# Calculated maximum atomic spin moment and density of states near the Fermi level for crystals that contain oxygen

Below you'll find 6 crystals that contain oxygen with their maximum atomic spin moment and density of states near the Fermi level. These are calculated values. The method was PBEsol, run in SIESTA. The structures were not relaxed with the method used here. That step was done with PBE. Mean atomic mass needs no calculation here. The formula alone gives it.

<table>
<tr><th>crystal</th><th>structure</th><th>max. spin moment of an atom (μB)</th><th>mean atomic mass (u)</th><th>DOS within 0.2 eV of the Fermi level (states/eV per atom)</th></tr>
<tr><td>TiAl2BiO6</td><td>R32</td><td>0.93</td><td>41</td><td>0.34</td></tr>
<tr><td>Li2VGaO4</td><td>P2/m</td><td>1.80</td><td>25</td><td>0.35</td></tr>
<tr><td>RuSnPb2O6</td><td>P4/mmm</td><td>0.87</td><td>73</td><td>0.38</td></tr>
<tr><td>Li2VInO4</td><td>P2/m</td><td>1.83</td><td>30</td><td>0.42</td></tr>
<tr><td>Li2FeNiO4</td><td>I-4m2</td><td>3.07</td><td>24</td><td>0.48</td></tr>
<tr><td>RuPbO3</td><td>cubic perovskite</td><td>1.00</td><td>71</td><td>0.59</td></tr>
</table>

Crystals with a higher mean atomic mass mostly have a smaller maximum atomic spin moment. It is a tendency, not a strict rule. Against this, Li2VInO4 has a higher mean atomic mass than Li2VGaO4 (30 u against 25 u). Its maximum atomic spin moment, 1.83 μB, is larger than that of Li2VGaO4, 1.80 μB.

The mean maximum atomic spin moment is 2.23 μB for the 3 crystals that contain lithium. It is 0.93 μB for all others. The largest maximum atomic spin moment belongs to Li2FeNiO4, with 3.07 μB. The smallest belongs to RuSnPb2O6, with 0.87 μB.